Here 8 crystals of two elements are set out with their bulk modulus and density of states near the Fermi level. None of these figures is measured: each was computed with WC in SIESTA 5.4.2.

```
crystal	structure	bulk modulus (GPa)	DOS within 0.2 eV of the Fermi level (states/eV per atom)
HfRu	CsCl type	218.4	0.2
CuAg3	Cu3Au type	130.1	0.3
Al2Au	antifluorite	109.3	0.3
TaFe3	Fm-3m	232.4	0.5
NbW	CsCl type	253.2	0.6
InBi	NiAs type	48.3	0.6
NbW	Cmmm	256.2	0.6
TaNb3	Fm-3m	192.8	1.5
```

Setting the bulk modulus against the density of states near the Fermi level, we find no consistent pattern in these crystals. No crystal in the table exceeds the bulk modulus of NbW (Cmmm), which is 256.2 GPa, and none falls below that of InBi, which is 48.3 GPa.